### Crystals of three elements compared by mean nearest-neighbour distance and shear modulus

For 9 crystals of three elements, the mean nearest-neighbour distance and shear modulus below were computed with SevenNet-0 using SevenNet 0.13.0. Unlike the other columns, the mean atomic mass is fixed by the formula.

```
crystal    structure  mean nearest-neighbour distance (Å)  mean atomic mass (u)  shear modulus (GPa)
ZnSiO3          Ibam                               1.7013                    28                 28.9
ZnPdO2          Pmna                               2.0413                    51                 28.1
Ta2NbAl9        C2/m                               2.7213                    58                 26.4
FeCoNi6         Cmmm                               2.4831                    58                 63.3
Li3Al2Bi2       C2/m                               2.7872                    70                  5.5
Be7HgTe8          Pm                               2.4655                    80                 16.0
TlAgO2          R-3m                               2.1566                    86                 15.5
Pb4SeS3         Pmmm                               3.0130                   125                 20.2
InNiAu2        I-4m2                               2.8769                   142                  3.3
```

In most pairs of crystals, the one with the higher shear modulus has the lower mean atomic mass. The trend fails for Pb4SeS3 against Li3Al2Bi2. With the higher shear modulus (20.2 GPa against 5.5 GPa), Pb4SeS3 has the higher mean atomic mass (125 u against 70 u). FeCoNi6 has the highest shear modulus in the table, 63.3 GPa, and InNiAu2 the lowest, 3.3 GPa.